Results for point defects in crystals that contain phosphorus: change in volume per atom and distance to the site's neighbours

The table lists change in volume per atom and distance to the site's neighbours for 19 point defects in crystals that contain phosphorus. All values were calculated with SevenNet-0 in SevenNet 0.13.0.

```
crystal       crystal structure                      defect  change in volume (%)  mean distance to neighbours (Å)
In2SbP                      R3m                    7.14% Sn                 0.550                             2.79
In4SbAsP2                   R3m                    6.25% Sn                 0.423                             2.73
Ga2InSbP2                  P3m1  Mg-doped, cell of 24 atoms                −1.648                             2.67
Nb2PC                  P6_3/mmc                    12.5% As                 0.815                             2.63
Ga5In2P7                   Imm2                      20% Hg                 3.380                             2.56
Ga2In4As3P3                P3m1  Si-doped, cell of 36 atoms                 0.791                             2.54
Ga2SbP                      R3m  Si-doped, cell of 32 atoms                −0.199                             2.51
Al4GaInAs2P4                 C2   S-doped, cell of 36 atoms                −0.670                             2.47
ZnSiP2                      R3m  Se-doped, cell of 28 atoms                 1.348                             2.42
Al2InPN2                   P3m1  Ge-doped, cell of 24 atoms                 5.516                             2.39
Al4SbP3                      Cm   S-doped, cell of 32 atoms                −0.243                             2.37
Ga4PN3                     P3m1  Si-doped, cell of 32 atoms                 0.201                             2.35
GdPd2P2                  I4/mmm  Ni-doped, cell of 25 atoms                −1.593                             2.30
AlBPN                      P3m1  Zn-doped, cell of 36 atoms                 2.451                             2.20
CuPN2                     I-42d  Sn-doped, cell of 40 atoms                 3.920                             2.05
LaYP2O8                   I-4m2                      25% Ge                 3.702                             1.77
P3N5                       Imm2                    8.33% Si                 1.253                             1.71
ScPO4                  I4_1/amd  Si-doped, cell of 36 atoms                 0.632                             1.64
NbPO5                    P4/nmm  Si-doped, cell of 28 atoms                 0.368                             1.63
```

At 2.79 Å, the distance to the site's neighbours of In2SbP with 7.14% Sn is the largest here. The distance to the site's neighbours of Si-doped NbPO5, 1.63 Å, is the smallest. The distance to the site's neighbours and the change in volume per atom show no clear relation here. Ge-doped Al2InPN2 and S-doped Al4SbP3 nearly match in distance to the site's neighbours, at 2.39 Å and 2.37 Å. They differ clearly in change in volume per atom, at 5.516 % and −0.243 %. The mean distance to the site's neighbours is 1.68 Å for the 3 crystals that contain oxygen and 2.42 Å for the rest.